We calculated the elastic constant C11 and formation energy of 9 crystals of two elements using RPBE as implemented in SIESTA. The table below collects the values.

| crystal | C11 (GPa) | formation energy (eV/atom) |
|---|---|---|
| SiC (zinc blende) | 388 | -0.2318 |
| FeCo (CsCl type) | 237 | -0.1092 |
| CoAg (WC type) | 195 | 0.4607 |
| GaAs (zinc blende) | 99 | -0.3847 |
| Al2Re (CdI2 type) | 315 | -0.1338 |
| Hf2Co (antifluorite) | 237 | -0.0336 |
| AlSb (wurtzite) | 91 | -0.2113 |
| MgPb3 (P-6m2) | 43 | -0.0056 |
| ZrC (zinc blende) | 179 | -0.3642 |

The formation energy ranged from -0.3847 eV/atom for GaAs to 0.4607 eV/atom for CoAg. In this table, the formation energy and the elastic constant C11 showed no clear relation to each other. The 3 crystals that contain cobalt had a mean formation energy of 0.1060 eV/atom, the rest one of -0.2219 eV/atom.